The table below lists the bulk modulus and shear modulus of 14 crystals of space group C2/m that contain oxygen. All values were calculated with SevenNet-l3i5 in SevenNet.

| crystal | bulk modulus (GPa) | shear modulus (GPa) |
|---|---|---|
| Ba2SO5 | 34 | 11 |
| La2YAu3O6 | 102 | 20 |
| Bi8Te3SeO8 | 68 | 24 |
| Bi4PIO4 | 47 | 25 |
| Sr2AgAuO4 | 74 | 29 |
| Sr2RuBiO6 | 125 | 30 |
| ScInO3 | 135 | 34 |
| Sc2NbCoO6 | 89 | 37 |
| Ca2AuO3 | 81 | 38 |
| HfRuPb2O6 | 175 | 44 |
| YGaO3 | 128 | 51 |
| LaAl2Cu3O6 | 136 | 54 |
| Hf3VO8 | 212 | 86 |
| Mg6ZnO7 | 143 | 92 |

Looking at the bulk modulus column, the largest value is 212 GPa for Hf3VO8 and the smallest is 34 GPa for Ba2SO5. The bulk modulus and the shear modulus tend to go together in this table: a higher bulk modulus usually comes with a higher shear modulus. The trend does not hold for La2YAu3O6 and Sr2AgAuO4. The bulk modulus is 102 GPa for La2YAu3O6 and 74 GPa for Sr2AgAuO4, while the shear modulus is 20 GPa and 29 GPa respectively, so the shear modulus of La2YAu3O6 is lower.